For 15 crystals of the CdI2 type, the lattice parameter c, elastic constant C44 and density were calculated with PET-OMat-S using UPET 0.3.1. The results are collected in the following table.

\begin{tabular}{lrrr}
\hline
crystal & c (Å) & C44 (GPa) & density (g/cm³) \\
\hline
Al2Cd & 7.515 & 5.2 & 4.91 \\
LiAu2 & 6.881 & 14.1 & 13.45 \\
LiCu2 & 6.368 & 21.2 & 6.09 \\
VFe2 & 6.328 & 27.8 & 7.80 \\
Co2Ag & 6.519 & 42.4 & 9.41 \\
Al2Co & 6.093 & 47.2 & 4.58 \\
SrSi2 & 5.176 & 49.1 & 3.37 \\
CoCu2 & 6.298 & 50.7 & 8.98 \\
Al2Au & 6.216 & 58.9 & 8.11 \\
Nb2C & 5.016 & 62.0 & 7.65 \\
Ta2B & 5.032 & 80.8 & 14.16 \\
CoNi2 & 6.090 & 83.1 & 9.06 \\
Co2Rh & 6.222 & 87.9 & 10.02 \\
Ni2Rh & 6.205 & 96.6 & 10.06 \\
TaRe2 & 2.799 & 123.0 & 19.13 \\
\hline
\end{tabular}

The elastic constant C44 ranges from 5.2 GPa for Al2Cd to 123.0 GPa for TaRe2. A larger lattice parameter c generally goes together with a lower elastic constant C44 in this table.

Co2Rh and SrSi2 run against this tendency. Co2Rh has the larger lattice parameter c of the two (6.222 Å against 5.176 Å), yet its elastic constant C44 is higher (87.9 GPa against 49.1 GPa). For Al2Co and Ni2Rh the lattice parameter c is 6.093 Å and 6.205 Å, nearly equal, whereas the elastic constant C44 is clearly different, 47.2 GPa and 96.6 GPa.